## Calculated elastic constant C33, transverse speed of sound and Poisson's ratio of crystals that contain phosphorus

Calculations with PET-MAD-S 1.6, carried out in UPET 0.3.1, yielded the elastic constant C33, transverse speed of sound and Poisson's ratio of the 7 crystals that contain phosphorus shown in the table. The mean atomic mass listed in the table is obtained from the formula alone.

```
crystal     structure  C33 (GPa)  transverse speed of sound (km/s)  mean atomic mass (u)  Poisson's ratio
AlIn5As2P4       P3m1     140.79                              2.50                    73           0.2870
In3AsP2        I4/mmm     150.29                              2.58                    80           0.2602
K2Sn2SbP         P3m1      42.22                              2.10                    78           0.2399
K2Pb2SbP         P3m1      38.27                              1.72                   108           0.2396
Ga5As4P           R3m     137.92                              2.88                    68           0.2362
Nb2AsP          P-6m2     352.28                              3.89                    73           0.2252
Nb2BP        P6_3/mmc     364.22                              4.45                    57           0.2194
```

- As a rule, crystals whose transverse speed of sound is higher have a lower Poisson's ratio.
- One departure is seen for AlIn5As2P4, whose transverse speed of sound of 2.50 km/s is higher than the 1.72 km/s of K2Pb2SbP, while its Poisson's ratio of 0.2870 is higher than the 0.2396 of K2Pb2SbP.
- With 0.2870, the Poisson's ratio of AlIn5As2P4 is the highest in the table. That of Nb2BP, 0.2194, is the lowest.
- The 4 crystals that contain arsenic have a mean Poisson's ratio of 0.2521, against 0.2330 for the remaining ones.